I calculated the shear modulus and volume per atom of 11 crystals of space group P-4m2 with PET-OMat-S, using UPET, and collect the results in the table below.

```
crystal     shear modulus (GPa)  volume per atom (Å³)
Si4GeC3                   80.88                  12.6
ZnCdO2                    29.89                  14.5
Y4MnFe3Si4                48.83                  17.9
V2AgSb3                   38.35                  19.8
TiSi3C4                   84.78                  11.2
GaInP2                    37.68                  23.6
GeSn3O8                   51.07                  13.4
AlAgTe2                   15.77                  31.5
Pt2NCl                    23.65                  15.8
AlInP2                    37.74                  23.4
Co3Ni3Cu2                 76.24                  11.1
```

As a rule, though not without exception, a crystal with a larger volume per atom has a lower shear modulus here. The trend breaks down for V2AgSb3 relative to ZnCdO2. Its volume per atom is larger, at 19.8 Å³ against 14.5 Å³, but its shear modulus is higher, at 38.35 GPa against 29.89 GPa. I also find the opposite behaviour for AlInP2 and Pt2NCl, where the larger volume per atom belongs to AlInP2 (23.4 Å³, compared with 15.8 Å³ for Pt2NCl) but the shear modulus of AlInP2, 37.74 GPa, is higher than the 23.65 GPa obtained for Pt2NCl. I find the highest shear modulus for TiSi3C4 (84.78 GPa) and the lowest shear modulus for AlAgTe2 (15.77 GPa).